For this part of the report, 11 crystals of three elements were calculated with RPBE+D3 in GPAW, and their effective hole mass, effective electron mass and minimum direct gap are given in the table. The atomic positions and cell shapes came from an earlier relaxation with PBEsol. Unlike the other columns, the mean atomic mass did not come from the calculations, since it follows from the formula alone.

| crystal | hole mass (mₑ) | mean atomic mass (u) | electron mass (mₑ) | minimum direct gap (eV) |
|---|---|---|---|---|
| AlGa2Sb3 (I-4m2) | 0.088 | 88.62 | 0.040 | 0.5 |
| Al4SbAs3 (Cm) | 0.275 | 56.81 | 0.136 | 1.0 |
| Al2AsP (Pm) | 0.301 | 39.96 | 0.310 | 1.5 |
| AlIn2N3 (Imm2) | 0.236 | 49.77 | 0.100 | 0.6 |
| SiGeO4 (P2_1) | 2.697 | 27.45 | 0.635 | 4.3 |
| SeICl (R-3) | 0.927 | 80.44 | 1.118 | 1.2 |
| AlGa2N3 (Imm2) | 0.475 | 34.74 | 0.217 | 2.6 |
| IClO (R-3) | 1.218 | 59.45 | 0.683 | 1.5 |
| Si3GeO8 (C2/m) | 1.287 | 23.74 | 0.441 | 4.0 |
| SrPbF4 (R-3m) | 4.703 | 61.80 | 0.622 | 5.1 |
| AlGa2As3 (I-4m2) | 0.146 | 65.20 | 0.067 | 1.0 |

The effective electron mass ranged from 0.040 mₑ for AlGa2Sb3 to 1.118 mₑ for SeICl. Crystals with a larger effective hole mass tended to have a larger effective electron mass as well. An exception to this was SrPbF4: its effective hole mass (4.703 mₑ) was larger than that of SeICl (0.927 mₑ), but its effective electron mass (0.622 mₑ) was smaller than that of SeICl (1.118 mₑ).